**The work function, surface energy and mean nearest-neighbour distance of films with (311) faces**

For this report I calculated the work function, surface energy and mean nearest-neighbour distance of 11 films with (311) faces with r2SCAN, using the unnamed plane-wave code, and the results are collected in the table.

| crystal | crystal structure | film | work function (eV) | surface energy (J/m²) | mean nearest-neighbour distance (Å) |
|---|---|---|---|---|---|
| LiAl3(311) | Cu3Au type | 12.1 Å | 4.0 | 1.02 | 2.750 |
| Mg2Ge(311) | antifluorite | 9.6 Å | 4.0 | 1.31 | 2.632 |
| ThB6(311) | Pm-3m | 6.2 Å | 4.3 | 2.24 | 1.812 |
| Al2Pt(311) | antifluorite | 3.6 Å | 4.3 | 1.82 | 2.404 |
| Cu(311) | fcc | 10.7 Å | 4.5 | 1.83 | 2.477 |
| Pd3Sn(311) | Cu3Au type | 6.0 Å | 4.5 | 1.50 | 2.698 |
| Co3Rh(311) | Cu3Au type | 6.5 Å | 4.6 | 2.48 | 2.411 |
| Ni3Si(311) | Cu3Au type | 5.2 Å | 4.7 | 2.50 | 2.305 |
| Cu3Pd(311) | Cu3Au type | 6.6 Å | 4.7 | 1.83 | 2.495 |
| VIr3(311) | Cu3Au type | 5.7 Å | 4.8 | 3.45 | 2.548 |
| Ni3Ge(311) | Cu3Au type | 4.3 Å | 4.8 | 2.04 | 2.340 |

There is a rough trend in the table. The crystals with a larger work function usually also have a higher surface energy. An example that breaks the pattern is Cu3Pd(311) compared with ThB6(311). Its work function (4.7 eV) is larger than that of ThB6(311) (4.3 eV), and still its surface energy (1.83 J/m²) is lower than the 2.24 J/m² of ThB6(311). Of all the crystals in the table, VIr3(311) has the highest surface energy (3.45 J/m²) and LiAl3(311) the lowest (1.02 J/m²).